How crystals of space group R3m compare in band gaps

Calculations with SCAN in VASP supply the band gaps of 15 crystals of space group R3m, which the following table sets side by side. A prior relaxation with r2SCAN fixes the crystal structures used here. One column, the mean atomic mass, stands apart: the formula determines it, not the calculations.

<table>
<tr><th>crystal</th><th>band gap (eV)</th><th>mean atomic mass (u)</th></tr>
<tr><td>Ti2Ta5SiC6</td><td>0.000</td><td>78.6</td></tr>
<tr><td>Zr3TiZn8</td><td>0.000</td><td>70.4</td></tr>
<tr><td>In4CdAs4S</td><td>0.000</td><td>90.3</td></tr>
<tr><td>HfTiSiC</td><td>0.000</td><td>66.6</td></tr>
<tr><td>La2CeIr9</td><td>0.000</td><td>179.0</td></tr>
<tr><td>V6BiSb3</td><td>0.000</td><td>88.0</td></tr>
<tr><td>TaAlSiC</td><td>0.000</td><td>62.0</td></tr>
<tr><td>GaIn4AsP4</td><td>0.369</td><td>72.8</td></tr>
<tr><td>AlB4As2P3</td><td>0.398</td><td>31.3</td></tr>
<tr><td>MoTeS</td><td>0.749</td><td>85.2</td></tr>
<tr><td>Si9Ge</td><td>0.769</td><td>32.5</td></tr>
<tr><td>K4MgAsP</td><td>0.777</td><td>40.9</td></tr>
<tr><td>ScGe3H3O6</td><td>2.219</td><td>27.8</td></tr>
<tr><td>SiC</td><td>2.352</td><td>20.0</td></tr>
<tr><td>ScZnGaO4</td><td>2.811</td><td>34.9</td></tr>
</table>

The table shows an opposing tendency: a larger band gap usually goes with a lower mean atomic mass. The trend does not hold for MoTeS and TaAlSiC. The band gap of MoTeS (0.749 eV) exceeds that of TaAlSiC (0.000 eV), while the mean atomic mass of MoTeS (85.2 u) is higher than the 62.0 u of TaAlSiC. The mean band gap reaches 0.000 eV in the 3 crystals that contain titanium and 0.870 eV in the remaining crystals.